The density and lattice parameter a of 12 crystals with the fcc structure were calculated with revPBE+D3(BJ), using VASP, and are collected in the table.

```
crystal	density (g/cm³)	a (Å)
W	19.1	3.9955
Ag	10.9	4.0377
Rh	12.7	3.7752
Pt	21.8	3.9054
Cu	9.6	3.5343
Pd	12.3	3.8602
Ni	9.4	3.4603
Zn	7.8	3.8148
Al	2.9	3.9505
Y	4.6	5.0536
Nb	8.8	4.1271
Tc	11.5	3.8224
```

Among the entries, the largest lattice parameter a belongs to Y, at 5.0536 Å, and the smallest to Ni, at 3.4603 Å. The table reveals no consistent connection between lattice parameter a and density. W and Ag have nearly the same lattice parameter a (3.9955 Å and 4.0377 Å), but their density differs clearly: 19.1 g/cm³ against 10.9 g/cm³.